For 14 crystals that contain iron, the table shows net spin moment per atom and volume per atom. These are results of r2SCAN calculations run in the unnamed code.

```
crystal	net moment per atom (μB)	volume per atom (Å³)
FeAl2O4 (spinel)	0.00	9.601
FeCoSi (P-3m1)	1.00	10.679
Fe3Ni8Pt (Pmmm)	1.32	11.329
FeP (Pnma)	0.00	11.334
MnFe4Co6Ni4Pd (Fmmm)	1.81	11.477
Fe3CoNi4Pd4 (Pmm2)	1.32	12.528
Fe7Ru (Fm-3m)	2.67	12.572
Mn2Fe4CoPt (P4/mmm)	2.60	12.719
NaHf2FeO6 (Amm2)	0.50	13.665
BaSrFe6O8 (Immm)	1.39	14.781
ThFe2 (cubic Laves)	1.25	17.433
FeTe (NiAs type)	1.40	19.987
FeCu2SnSe4 (I-42m)	0.00	22.968
Ta4FeTe4Se4 (F-43m)	0.32	25.150
```

The volume per atom ranges from 9.601 Å³ for FeAl2O4 to 25.150 Å³ for Ta4FeTe4Se4. Knowing the volume per atom of a crystal in this table says little about its net spin moment per atom. FeP and MnFe4Co6Ni4Pd have nearly the same volume per atom (11.334 Å³ and 11.477 Å³) but clearly different net spin moment per atom: 0.00 μB against 1.81 μB.